Listed below are the elastic constant C33 and Poisson's ratio of 10 crystals of space group P-6m2 that contain nitrogen. All values were calculated with PET-MAD-S 1.6 in UPET.

```
crystal     C33 (GPa)  Poisson's ratio
VWN2            678.0             0.25
Ta2WN3          622.2             0.24
Hf2NbVN4        610.9             0.22
HfMo2N3         598.2             0.26
HfGaN2F         580.9             0.40
ZrHf3Nb4N8      553.1             0.20
Zr2W3N5         532.0             0.25
Zr2WMoN4        449.2             0.45
Sc2TiAgN4       252.8             0.38
Zr4AlSiN2       227.2             0.23
```

No clear relation between elastic constant C33 and Poisson's ratio appears in these data. In the table, the highest Poisson's ratio belongs to Zr2WMoN4 (0.45) and the lowest Poisson's ratio to ZrHf3Nb4N8 (0.20).